## Table of lattice parameter a, band gap and formation energy for crystals of space group P4mm that contain bismuth

This table gives lattice parameter a, band gap and formation energy for 12 crystals of space group P4mm that contain bismuth. They were computed in the unnamed plane-wave code at the r2SCAN level. The column of mean atomic mass is derived from the formula alone and involves no calculation.

| crystal | mean atomic mass (u) | a (Å) | band gap (eV) | formation energy (eV/atom) |
|---|---|---|---|---|
| Cu3Sn2Bi3 | 132 | 3.3955 | 0.00 | 0.31 |
| InNi2Bi | 110 | 3.6422 | 0.00 | 0.17 |
| AuBiO2 | 109 | 3.9909 | 0.00 | -0.35 |
| AgBiO2 | 87 | 4.0296 | 0.50 | -0.65 |
| CuBiO2 | 76 | 4.0294 | 0.00 | -0.76 |
| Sr2SnBiP2 | 94 | 4.4354 | 0.00 | -0.82 |
| CoBiO3 | 63 | 3.7318 | 0.29 | -1.16 |
| InBiO2 | 89 | 3.8627 | 0.46 | -1.17 |
| LaAg2BiSe2O2 | 94 | 4.0660 | 0.73 | -1.46 |
| KTaBi2O6 | 73 | 4.0028 | 2.21 | -1.95 |
| NaTi2BiO6 | 42 | 5.3576 | 2.94 | -2.64 |
| La2BiClF2 | 93 | 4.3789 | 0.47 | -2.92 |

The formation energy and the band gap tend to move in opposite directions: a higher formation energy usually goes with a smaller band gap. AgBiO2 and CoBiO3 go against this tendency. The formation energy of AgBiO2 is higher (-0.65 eV/atom against -1.16 eV/atom), yet its band gap is larger: 0.50 eV against 0.29 eV. The band gap follows no steady trend in the series CuBiO2 0.00 eV, AgBiO2 0.50 eV, AuBiO2 0.00 eV.